### Band gap and shortest interatomic distance: results for crystals that contain iodine

We ran r2SCAN+rVV10 calculations in the unnamed code for 9 crystals that contain iodine. The table shows the resulting band gap and shortest interatomic distance. The mean atomic mass is not a calculated result. It follows from the formula.

```
crystal              band gap (eV)  mean atomic mass (u)  shortest distance (Å)
La2PI2 (P-3m1)                0.00                112.52                  2.972
CdI2 (CdI2 type)              2.76                122.07                  2.995
CuI (P-3m1)                   2.09                 95.22                  2.574
HgI2 (2H-MoS2 type)           0.66                151.46                  3.064
PbI2 (CdI2 type)              2.58                153.67                  3.236
NiI2 (R-3m)                   0.93                104.16                  2.737
BeI2 (CdI2 type)              2.80                 87.60                  2.682
CuI (P4/nmm)                  2.01                 95.22                  2.641
CrI3 (BiI3 type)              1.32                108.17                  2.728
```

The shortest interatomic distance is largest for PbI2, with 3.236 Å, and smallest for CuI (P-3m1), with 2.574 Å. The shortest interatomic distance and the mean atomic mass mostly go together: a larger shortest interatomic distance usually means a higher mean atomic mass. Not all crystals follow this. BeI2 has a larger shortest interatomic distance than CuI (P-3m1), 2.682 Å against 2.574 Å. Its mean atomic mass, 87.60 u, is still lower than the 95.22 u of CuI (P-3m1).